Table of effective hole mass, ionisation energy and energy above the bulk for single layers that contain sulfur

For 12 single layers that contain sulfur, the effective hole mass, ionisation energy and energy above the bulk were calculated with r2SCAN+D3(BJ), using the unnamed plane-wave code, and the results are collected in the following table.

```
crystal,hole mass (mₑ),ionisation energy (eV),energy above the bulk (J/m²)
Cu2SO4,2.13,5.4,0.6
LuBiS2O,0.09,4.9,0.6
NbReMoS6,3.01,5.8,0.4
As2Te2S,0.38,5.0,0.4
ZrHf2TiS8,0.25,6.6,0.3
InSbS,1.05,5.6,0.3
Pt2Sn3S10,0.58,6.7,0.3
ZrHf2Te2S4,0.25,5.9,0.3
Sb4Se3S3,0.46,5.6,0.3
SnS2,0.46,7.1,0.3
ZnGa2S4,0.60,5.5,0.3
InS,4.15,6.6,0.3
```

The largest effective hole mass is found for InS and the smallest for LuBiS2O. Knowing the ionisation energy of a crystal in this table does not allow a reliable estimate of its effective hole mass.